For 7 crystals of space group I4/mmm that contain calcium, the table gives the transverse speed of sound and shear modulus. The values come from calculations with PBE, carried out in VASP. The formula alone fixes the mean atomic mass listed in the table.

| crystal | mean atomic mass (u) | transverse speed of sound (km/s) | shear modulus (GPa) |
|---|---|---|---|
| K5Ca2P3 | 37 | 2.701 | 14.0 |
| Cs2Ca2BrCl5 | 60 | 2.085 | 13.0 |
| CaGe2 | 62 | 1.936 | 17.2 |
| Sr3Ca5 | 58 | 1.864 | 7.2 |
| Cs2Ca2Br5Cl | 78 | 1.789 | 11.1 |
| Sr5Ca3 | 70 | 1.668 | 6.5 |
| Cs5Ca2As3 | 97 | 1.596 | 10.2 |

On the whole, the crystals with the higher mean atomic mass are those with the lower transverse speed of sound. Cs2Ca2BrCl5 and Sr3Ca5 form an exception. The mean atomic mass of Cs2Ca2BrCl5 (60 u) is higher than that of Sr3Ca5 (58 u). Even so, the transverse speed of sound of Cs2Ca2BrCl5 (2.085 km/s) is higher than that of Sr3Ca5 (1.864 km/s). The transverse speed of sound is highest for K5Ca2P3 (2.701 km/s). It is lowest for Cs5Ca2As3 (1.596 km/s).